Crystals of two elements and their calculated volume per atom and maximum atomic spin moment

The volume per atom and maximum atomic spin moment of 8 crystals of two elements were calculated with PBE+D3(BJ), using VASP, and are collected in the table.

```json
[
  {"crystal": "VO2 (CdI2 type)", "volume per atom (Å³)": 10.8, "max. spin moment of an atom (μB)": 0.973},
  {"crystal": "VF4 (Cmmm)", "volume per atom (Å³)": 13.4, "max. spin moment of an atom (μB)": 0.997},
  {"crystal": "VSe2 (Pa-3)", "volume per atom (Å³)": 19.4, "max. spin moment of an atom (μB)": 2.387},
  {"crystal": "CuCl2 (C2/m)", "volume per atom (Å³)": 21.5, "max. spin moment of an atom (μB)": 0.488},
  {"crystal": "VCl3 (R-3)", "volume per atom (Å³)": 21.9, "max. spin moment of an atom (μB)": 1.851},
  {"crystal": "CrBr2 (CdI2 type)", "volume per atom (Å³)": 24.7, "max. spin moment of an atom (μB)": 3.664},
  {"crystal": "CrBr2 (rutile)", "volume per atom (Å³)": 25.2, "max. spin moment of an atom (μB)": 3.690},
  {"crystal": "MnI2 (P4/mmm)", "volume per atom (Å³)": 42.2, "max. spin moment of an atom (μB)": 4.254}
]
```

Across the table, volume per atom and maximum atomic spin moment tend to increase together: crystals with a larger volume per atom mostly have a larger maximum atomic spin moment. CuCl2 and VF4 depart from this tendency. CuCl2 has the larger volume per atom (21.5 Å³ against 13.4 Å³), yet its maximum atomic spin moment (0.488 μB) is smaller than that of VF4 (0.997 μB). The smallest volume per atom in the table is that of VO2 (10.8 Å³), and the largest volume per atom is that of MnI2 (42.2 Å³).